### Films that contain indium: mean nearest-neighbour distance and surface energy

This memo covers 17 films that contain indium. Their mean nearest-neighbour distance and surface energy were calculated with SevenNet 0.13.0 using SevenNet-l3i5+D3(BJ), and the results are tabulated below.

\begin{tabular}{lrrrr}
\hline
crystal & crystal structure & film & mean nearest-neighbour distance (Å) & surface energy (J/m²) \\
\hline
NbInO4(001) & P2/c & 7.8 Å & 1.95 & 1.433 \\
InGaZnO4(11-20) & R3m & 6.6 Å & 1.95 & 1.225 \\
ScZnInO4(11-20) & R3m & 3.4 Å & 1.97 & 1.052 \\
GaInO3(0001) & R-3 & 14.1 Å & 2.00 & 1.314 \\
InN(10-10) & wurtzite & 6.1 Å & 2.09 & 1.408 \\
YSc2In2N5(100) & C2/m & 9.4 Å & 2.18 & 2.123 \\
YSc2In3N6(100) & C2/m & 20.9 Å & 2.28 & 1.336 \\
CuInS2(110) & I-42d & 5.9 Å & 2.29 & 0.636 \\
AlInAsP(010) & Cc & 4.1 Å & 2.41 & 0.752 \\
AlIn2AsP2(010) & Cm & 4.1 Å & 2.41 & 0.737 \\
GaInAsP(100) & Pmn2\_1 & 8.3 Å & 2.42 & 0.807 \\
InCuSe2(110) & I-42d & 8.3 Å & 2.42 & 0.554 \\
Al2In3As3P2(11-20) & R3m & 4.1 Å & 2.46 & 0.696 \\
In2S3(10-11) & R-3c & 8.2 Å & 2.55 & 0.232 \\
In3As2P(100) & C2 & 18.9 Å & 2.59 & 0.719 \\
AlIn2SbAs2(100) & Imm2 & 6.4 Å & 2.60 & 0.645 \\
In3SbAs2(11-20) & P3m1 & 8.8 Å & 2.69 & 0.521 \\
\hline
\end{tabular}

The data suggest that the mean nearest-neighbour distance is generally smaller for crystals with a higher surface energy. This does not hold for every pair. YSc2In2N5(100) has the higher surface energy (2.123 J/m² against 1.225 J/m² for InGaZnO4(11-20)), yet its mean nearest-neighbour distance is larger: 2.18 Å against 1.95 Å. GaInAsP(100) and CuInS2(110) are a further exception: GaInAsP(100) has the higher surface energy (0.807 J/m² against 0.636 J/m²), yet its mean nearest-neighbour distance, at 2.42 Å, is larger than that of CuInS2(110) at 2.29 Å.